Values: density of states near the Fermi level, defect formation energy, outward shift of the neighbours and maximum shift of a host atom of 13 point defects in crystals that contain iridium, obtained from r2SCAN calculations run in the unnamed code.

```
crystal      crystal structure                                                            defect  DOS within 0.4 eV of the Fermi level (states/eV per atom)  defect formation energy (eV)  mean outward shift of neighbours (Å)  max. shift of a host atom (Å)
Zr2PtIr3Si4              P-4m2                        Ir vacancy (5-fold site), cell of 39 atoms                                                       0.35                         2.744                                −0.216                           0.24
Ga3In5Ir4                P-43m                 Ga-on-In antisite (site 3 of 3), cell of 48 atoms                                                       0.46                        −0.580                                −0.143                           0.14
HfTiIr2Si4                  Pm                                      Hf vacancy, cell of 31 atoms                                                       0.47                         1.169                                −0.132                           0.34
La8Pt5Ir                   I-4                 Ir-on-Pt antisite (site 2 of 2), cell of 28 atoms                                                       0.81                         0.712                                −0.076                           0.10
Ni5Pt2IrSi8                 Pm  Pt vacancy (next to 1 Ir, 2 Ni, 1 Pt and 6 Si), cell of 31 atoms                                                       0.26                         2.343                                −0.072                           0.18
Al4CuIr                   I422                                      Ir vacancy, cell of 23 atoms                                                       0.35                         2.870                                −0.056                           0.15
ThIr2Si2                P4/nmm                        Ir vacancy (4-fold site), cell of 29 atoms                                                       0.48                         2.686                                −0.035                           0.08
CuIr                      R-3m                                      Ir vacancy, cell of 31 atoms                                                       0.95                         1.813                                −0.031                           0.07
VIr3                    I4/mmm                  V-on-Ir antisite (site 1 of 2), cell of 32 atoms                                                       0.74                         1.436                                −0.010                           0.08
Pt3IrSi4                    Pm                 Si-on-Pt antisite (site 3 of 3), cell of 32 atoms                                                       0.23                         3.365                                 0.001                           0.12
BaGa6Ir                 P4/mmm                       Ga vacancy (next to 5 Ga), cell of 31 atoms                                                       0.42                         1.278                                 0.053                           0.08
YIr2Si2                 I4/mmm                               Si-on-Ir antisite, cell of 25 atoms                                                       0.32                         2.819                                 0.053                           0.05
Sc4Ir7Si6                Im-3m                        Ir vacancy (6-fold site), cell of 33 atoms                                                       0.44                         5.715                                 0.098                           0.10
```

Broadly, outward shift of the neighbours and maximum shift of a host atom run opposite, so a larger outward shift of the neighbours usually means a smaller maximum shift of a host atom. The Ir vacancy in Sc4Ir7Si6 goes against this: its outward shift of the neighbours is larger than that of the Ir vacancy in CuIr (0.098 Å against −0.031 Å), yet its maximum shift of a host atom is larger (0.10 Å against 0.07 Å). The Si-on-Pt antisite in Pt3IrSi4 and the Ir vacancy in ThIr2Si2 form one more exception, as the Si-on-Pt antisite in Pt3IrSi4 has the larger outward shift of the neighbours of the two (0.001 Å and −0.035 Å) but a larger maximum shift of a host atom (0.12 Å and 0.08 Å). The outward shift of the neighbours is largest for the Ir vacancy in Sc4Ir7Si6, at 0.098 Å, and smallest for the Ir vacancy in Zr2PtIr3Si4, at −0.216 Å. The defects are neutral, and their energies are for atoms exchanged with the pure elements.